Table of elastic constant C11 and bulk modulus for crystals that contain platinum

The table lists the elastic constant C11 and bulk modulus of 15 crystals that contain platinum, calculated with MACE-MPA-0 in MACE 0.3.16.

| crystal | C11 (GPa) | bulk modulus (GPa) |
|---|---|---|
| Cu6AgPt (P-6m2) | 201.2 | 137 |
| Pt6SiGe2 (P-62m) | 262.8 | 201 |
| PtRh5B6 (R32) | 455.4 | 285 |
| ZrCo2Pt2 (I4/mmm) | 191.2 | 164 |
| DyPtBi (half-Heusler) | 150.0 | 93 |
| Hf4NiPt3Ge4 (R3m) | 248.8 | 163 |
| Fe3Pd4Pt (P4/mmm) | 297.4 | 181 |
| Cu4Pt (R-3m) | 270.9 | 157 |
| Hf2FePt3 (R-3m) | 351.9 | 214 |
| In2Pt8Te (P4/mmm) | 208.9 | 166 |
| CuPtMo6 (Pm-3) | 466.4 | 297 |
| Co3Cu2Pt3 (R3m) | 356.3 | 200 |
| ZnInPt6 (P4/mmm) | 278.9 | 190 |
| PtRhW6 (P4/mmm) | 344.6 | 283 |
| NiPtRu6 (P-6m2) | 567.1 | 320 |

The elastic constant C11 is highest for NiPtRu6, at 567.1 GPa, and lowest for DyPtBi, at 150.0 GPa. The bulk modulus and the elastic constant C11 tend to rise together: a higher bulk modulus usually comes with a higher elastic constant C11. Pt6SiGe2 and Fe3Pd4Pt go against this tendency. Pt6SiGe2 has the higher bulk modulus (201 GPa against 181 GPa), yet its elastic constant C11 is lower: 262.8 GPa against 297.4 GPa. Likewise, the elastic constant C11 of In2Pt8Te is lower than that of Cu4Pt (208.9 GPa against 270.9 GPa), even though In2Pt8Te has the higher bulk modulus, 166 GPa against 157 GPa.